## The change in volume per atom and distance to the site's neighbours of point defects in crystals that contain gold

In the following table you will find 10 point defects in crystals that contain gold together with their change in volume per atom and distance to the site's neighbours. All of these numbers were calculated with PET-OMAD-S in UPET 0.3.1.

```
crystal     crystal structure                      defect  change in volume (%)  mean distance to neighbours (Å)
MgGaAu                  P-62m                    16.7% In                   2.7                            2.859
Au                        fcc                    6.25% In                   1.2                            2.900
Mg3Au                P6_3/mmc  Hg-doped, cell of 32 atoms                   0.9                            2.961
Mg5Au                     R32  Ag-doped, cell of 24 atoms                   0.9                            3.057
Cu2AuBi3                P-3m1                      25% Li                   0.9                            2.860
CuAuSn8                  C222                    12.5% Sb                   0.1                            2.957
InAuO2                   R-3m                     12.5% N                  -0.1                            2.118
Cd8Au5                  I-43m  Zn-doped, cell of 26 atoms                  -0.2                            3.011
Ca3Au3Sb2P                P-6                     8.33% S                  -0.3                            2.941
AuSn                NiAs type                    12.5% Al                  -2.5                            2.699
```

The change in volume per atom and the distance to the site's neighbours do not appear to be related in any clear way here. Of all the crystals here, Ag-doped Mg5Au has the largest distance to the site's neighbours (3.057 Å), while InAuO2 with 12.5% N has the smallest (2.118 Å).